**Crystals that contain lithium: Fermi velocity, Debye temperature, band gap and shear modulus**

Here the Fermi velocity, Debye temperature, band gap and shear modulus of 12 crystals that contain lithium are shown. Each value was calculated in CP2K, with PBEsol as the method.

```json
[
  {"crystal": "LiCo2Sn (Heusler)", "mean Fermi velocity (×10⁵ m/s)": 2.788, "elastic Debye temperature (K)": 403, "band gap (eV)": 0.00, "shear modulus (GPa)": 63.2},
  {"crystal": "LiSb (P4/mmm)", "mean Fermi velocity (×10⁵ m/s)": 13.101, "elastic Debye temperature (K)": 178, "band gap (eV)": 0.00, "shear modulus (GPa)": 10.8},
  {"crystal": "LiBi (P4/mmm)", "mean Fermi velocity (×10⁵ m/s)": 13.435, "elastic Debye temperature (K)": 160, "band gap (eV)": 0.00, "shear modulus (GPa)": 14.3},
  {"crystal": "Li2TiAl (Heusler)", "mean Fermi velocity (×10⁵ m/s)": 3.442, "elastic Debye temperature (K)": 579, "band gap (eV)": 0.00, "shear modulus (GPa)": 46.9},
  {"crystal": "LiPd2Si (Heusler)", "mean Fermi velocity (×10⁵ m/s)": 7.443, "elastic Debye temperature (K)": 339, "band gap (eV)": 0.00, "shear modulus (GPa)": 45.0},
  {"crystal": "LiCrRu2 (Heusler)", "mean Fermi velocity (×10⁵ m/s)": 3.577, "elastic Debye temperature (K)": 449, "band gap (eV)": 0.00, "shear modulus (GPa)": 85.6},
  {"crystal": "LiRu2W (Heusler)", "mean Fermi velocity (×10⁵ m/s)": 4.003, "elastic Debye temperature (K)": 398, "band gap (eV)": 0.00, "shear modulus (GPa)": 97.8},
  {"crystal": "LiInTeO (Pmm2)", "mean Fermi velocity (×10⁵ m/s)": 4.828, "elastic Debye temperature (K)": 168, "band gap (eV)": 0.00, "shear modulus (GPa)": 9.9},
  {"crystal": "LiHg (CsCl type)", "mean Fermi velocity (×10⁵ m/s)": 12.320, "elastic Debye temperature (K)": 186, "band gap (eV)": 0.00, "shear modulus (GPa)": 20.8},
  {"crystal": "LiSc (CsCl type)", "mean Fermi velocity (×10⁵ m/s)": 2.504, "elastic Debye temperature (K)": 373, "band gap (eV)": 0.00, "shear modulus (GPa)": 19.9},
  {"crystal": "LiHf2 (I4/mmm)", "mean Fermi velocity (×10⁵ m/s)": 4.172, "elastic Debye temperature (K)": 211, "band gap (eV)": 0.00, "shear modulus (GPa)": 30.1},
  {"crystal": "LiPb (P4/mmm)", "mean Fermi velocity (×10⁵ m/s)": 13.650, "elastic Debye temperature (K)": 157, "band gap (eV)": 0.00, "shear modulus (GPa)": 13.9}
]
```

A higher Debye temperature mostly goes with a lower Fermi velocity in this table, but not in every case. An exception to this tendency is formed by LiCrRu2 and LiSc. The Debye temperature of LiCrRu2 is higher (449 K against 373 K), yet its Fermi velocity (3.577 ×10⁵ m/s) is higher than that of LiSc (2.504 ×10⁵ m/s).